**Calculated maximum atomic spin moment and ionisation energy of single layers**

For 11 single layers, the maximum atomic spin moment and ionisation energy were calculated with PBEsol using the unnamed code. The results are tabulated below.

| crystal | max. spin moment of an atom (μB) | ionisation energy (eV) |
|---|---|---|
| MgNiCl4 | 1.452 | 6.716 |
| Cr2BrClO2 | 2.375 | 5.310 |
| CrIO | 2.382 | 4.556 |
| CrBr3 | 2.742 | 6.104 |
| CrIBr2 | 2.768 | 5.888 |
| CrI3 | 2.892 | 5.641 |
| MgMnH4O4 | 4.120 | 1.567 |
| MnH2O2 | 4.147 | 1.708 |
| MnPO3 | 4.189 | 6.467 |
| MnNiCl4 | 4.293 | 5.945 |
| MnCl2 | 4.331 | 6.122 |

In this set, the maximum atomic spin moment did not follow the ionisation energy in any clear way. For CrBr3 the ionisation energy was 6.104 eV and the maximum atomic spin moment 2.742 μB. For MnCl2 the ionisation energy was close, at 6.122 eV, but the maximum atomic spin moment was 4.331 μB.

The largest maximum atomic spin moment in the table belonged to MnCl2 (4.331 μB), the smallest to MgNiCl4 (1.452 μB). Averaged over the 5 crystals that contain manganese, the maximum atomic spin moment was 4.216 μB, against 2.435 μB for the rest.